For 10 crystals of four elements, the table gives Young's modulus and Poisson's ratio. The values come from PET-OMAD-S calculations run in UPET. The column of mean atomic mass is taken from the formulas alone.

```
crystal      structure  Young's modulus (GPa)  mean atomic mass (u)  Poisson's ratio
CsCdIBr2        P4/mmm                  34.65                106.41            0.288
MgCd6Te6Se          Cm                  35.32                110.24            0.353
BaHfInGe2         Cmmm                  54.98                115.18            0.340
Al2Ga2Se3S3         Cm                  76.17                 52.65            0.288
Al4Sb2AsP         Pmm2                  82.69                 57.17            0.274
AlGaPN          P222_1                 161.44                 35.42            0.271
Ti2VPd3Ge3        Amm2                 167.41                 75.98            0.328
Hf4Ni4GeSn3      P-43m                 181.63                114.79            0.270
YGaIn2N4        I4/mmm                 260.43                 55.54            0.250
ZrSiCN          P4/mmm                 333.71                 36.33            0.209
```

MgCd6Te6Se and ZrSiCN mark the two ends of the range in Poisson's ratio, with 0.353 and 0.209. Crystals with a higher Young's modulus mostly have a lower Poisson's ratio. Compare BaHfInGe2 with CsCdIBr2. BaHfInGe2 has the higher Young's modulus, 54.98 GPa against 34.65 GPa, and still its Poisson's ratio of 0.340 is higher than the 0.288 of CsCdIBr2. Another case runs against the tendency. The Young's modulus of Ti2VPd3Ge3 (167.41 GPa) is higher than that of Al4Sb2AsP (82.69 GPa), whereas the Poisson's ratio of Ti2VPd3Ge3 (0.328) is higher than the Poisson's ratio of Al4Sb2AsP (0.274). Close in Young's modulus, at 34.65 GPa and 35.32 GPa, the crystals CsCdIBr2 and MgCd6Te6Se are far apart in Poisson's ratio, at 0.288 and 0.353. Split by whether they contain nitrogen, the crystals differ in mean Poisson's ratio: 0.243 for those 3, 0.306 for the others.